Calculated minimum direct gap, lattice parameter b and lattice parameter c of crystals of space group P2/c

Below are minimum direct gap, lattice parameter b and lattice parameter c of 16 crystals of space group P2/c, calculated with r2SCAN using the unnamed code.

```
crystal  minimum direct gap (eV)   b (Å)  c (Å)
LuNbO4                     4.076  5.3577   5.25
YNbO4                      4.194  5.4303   5.31
YTaO4                      4.984  5.4595   5.31
GeSnO4                     2.429  5.5153   4.99
TaGaO4                     4.287  5.5747   4.97
NbGaO4                     3.718  5.5751   4.95
NbBiO4                     2.549  5.6393   5.38
ZrHfO4                     4.789  5.6621   6.02
MgWO4                      3.879  5.6867   4.92
ScTaO4                     4.672  5.6898   5.11
LaNbO4                     4.058  5.7115   5.50
LaTaO4                     4.697  5.7214   5.48
ZnMoO4                     2.563  5.7409   4.87
TaInO4                     4.449  5.7993   5.17
NbTlO4                     2.757  5.8996   5.22
ZrTiS4                     0.457  7.0256   6.40
```

In this table, minimum direct gap and lattice parameter b show no clear relation. The minimum direct gap changes without a fixed direction along ScTaO4 4.672 eV, YTaO4 4.984 eV, LaTaO4 4.697 eV, in which a single element moves down its group. Of all entries, YTaO4 has the largest minimum direct gap (4.984 eV) and ZrTiS4 the smallest (0.457 eV).